Calculated Debye temperature and lattice parameter a of crystals of space group P4_2/mnm

We calculated the Debye temperature and lattice parameter a of 6 crystals of space group P4_2/mnm with PET-OMAD-S in UPET. The results are collected in the table.

```
crystal,elastic Debye temperature (K),a (Å)
InP,240.84,7.183
In3Os,285.09,7.001
GaP,356.66,6.635
GaN,549.41,5.471
AlN,812.68,5.293
BeO,1082.54,4.612
```

The crystal that ranks first in lattice parameter a ranks last in Debye temperature, and this reversal holds throughout the table. Among these crystals, the Debye temperature is highest for BeO, at 1082.54 K, and lowest for InP, at 240.84 K.